## Results for crystals that contain calcium: volume per atom and density

The table covers 10 crystals that contain calcium. Its columns give the volume per atom and density. Every value comes from a calculation with LDA+U in SIESTA.

| crystal | structure | volume per atom (Å³) | density (g/cm³) |
|---|---|---|---|
| CaZnC2O6 | R-3 | 10.185 | 3.7 |
| CaMgC2O6 | R-3 | 10.189 | 3.0 |
| CaCdC2O6 | R-3 | 11.275 | 4.0 |
| Ca2TiPbO6 | I4/m | 12.277 | 5.8 |
| Ca3TiO5 | I4/mcm | 12.384 | 3.7 |
| Ca2ZrTiO6 | P4/mmm | 12.394 | 4.2 |
| Ca3MnO4 | C2/m | 12.412 | 4.0 |
| SrCaTiPbO6 | I-4 | 12.605 | 6.3 |
| CaTiPb2O6 | P4mm | 13.420 | 7.4 |
| CaHf2PbO6 | Pmm2 | 13.430 | 8.7 |

- In volume per atom, CaHf2PbO6 leads the table with 13.430 Å³. CaZnC2O6 comes last with 10.185 Å³.
- In most pairs of crystals, the one with the higher density also has the larger volume per atom.
- Check Ca2TiPbO6 and Ca3MnO4 for yourself. Ca2TiPbO6 has the higher density (5.8 g/cm³, against 4.0 g/cm³ for Ca3MnO4), yet its volume per atom (12.277 Å³) is smaller than that of Ca3MnO4 (12.412 Å³).
- Another counterexample is CaCdC2O6 compared with Ca3TiO5. CaCdC2O6 has the higher density (4.0 g/cm³ vs. 3.7 g/cm³). Its volume per atom is smaller (11.275 Å³ vs. 12.384 Å³).
- To get the density, divide the mean atomic mass by the volume per atom. Use u for the mass and Å³ for the volume. Then multiply by 1.6605 for g/cm³.
- The crystals that contain carbon number 3. They have a mean volume per atom of 10.550 Å³. For the rest it is 12.703 Å³.